## Table of density, volume per atom and formation energy for crystals that contain oxygen

SevenNet calculations at the SevenNet-0 level provide the density, volume per atom and formation energy listed here for 20 crystals that contain oxygen. Some of these crystals exist only on paper, and calculations like these cannot show whether all of them can be made.

| crystal | density (g/cm³) | volume per atom (Å³) | formation energy (eV/atom) |
|---|---|---|---|
| AlGaO3 (R3c) | 5.14 | 9.352 | −2.4472 |
| HfSi2GeO8 (Pm) | 6.31 | 9.545 | −2.5252 |
| CuOsO3 (R-3c) | 9.41 | 10.655 | −0.7467 |
| LaYAl2O6 (Imm2) | 5.80 | 10.815 | −3.3234 |
| HfTiSiGeO8 (I-4m2) | 5.73 | 10.982 | −2.6824 |
| Mg2ZnCuO4 (P-6m2) | 4.38 | 11.438 | −1.8052 |
| Y2Ti2O7 (Fd-3m) | 4.84 | 12.018 | −3.3633 |
| NaLaTi4Pb2O12 (P-42m) | 6.55 | 12.174 | −2.6980 |
| MgO (wurtzite) | 2.73 | 12.243 | −2.6471 |
| Li2SiSnCO7 (P2_1/m) | 3.20 | 12.295 | −2.0246 |
| Nb2SbO7F (Amm2) | 5.23 | 12.668 | −2.1739 |
| YGaIn2O6 (R3) | 6.29 | 12.783 | −2.1246 |
| LiHf2AlO6 (P4/mmm) | 6.17 | 13.105 | −2.4232 |
| In2GeSnO6 (R3) | 6.44 | 13.336 | −1.4467 |
| NaClO4 (Cmcm) | 2.39 | 14.202 | −0.6034 |
| HfSnO3 (cubic perovskite) | 8.06 | 14.231 | −2.4647 |
| Sr2ZrSnO6 (Pmm2) | 5.54 | 14.417 | −2.7317 |
| BaHfO2F2 (R3m) | 7.19 | 14.857 | −3.4243 |
| Sr2CaZr2O7 (I4mm) | 4.65 | 15.154 | −3.1326 |
| Si3GeO8 (P-4m2) | 2.17 | 18.182 | −2.5063 |

There is no clear link between volume per atom and density among these crystals. Throughout, the density is taken as the mean atomic mass divided by the volume per atom, with masses in u, volumes in Å³, and a factor of 1.6605 for conversion to g/cm³. Of the crystals in the table, 3 contain aluminium. Their mean volume per atom is 11.091 Å³, while the remaining ones average 13.011 Å³. The largest volume per atom in the table belongs to Si3GeO8 (18.182 Å³), the smallest to AlGaO3 (9.352 Å³). Close in volume per atom (14.202 Å³ and 14.417 Å³), NaClO4 and Sr2ZrSnO6 are clearly apart in density (2.39 g/cm³ and 5.54 g/cm³).